Computed Young's modulus, formation energy, mean nearest-neighbour distance and bulk modulus of crystals of three elements

Here 7 crystals of three elements appear with their Young's modulus, formation energy, mean nearest-neighbour distance and bulk modulus, each computed with PBE using VASP.

```
crystal	structure	Young's modulus (GPa)	formation energy (eV/atom)	mean nearest-neighbour distance (Å)	bulk modulus (GPa)
GeSnO4	I4_1/a	120.1	-1.5168	1.85	159.2
Cu3Ag3N2	P-4m2	64.9	0.5255	2.01	89.1
InAlN2	P4/nmm	236.5	-0.2796	2.05	178.4
CaRh2O4	spinel	90.3	-1.4077	2.10	157.9
ZrWC2	Pmm2	251.9	-0.0645	2.23	256.5
AlBSb2	R3m	98.2	0.3079	2.41	61.9
Ca3Se2S	P-6m2	75.0	-1.9848	2.94	49.5
```

Across these crystals, the mean nearest-neighbour distance does not follow the formation energy in any clear way. Cu3Ag3N2 has the highest formation energy in the table, 0.5255 eV/atom, and Ca3Se2S the lowest, -1.9848 eV/atom.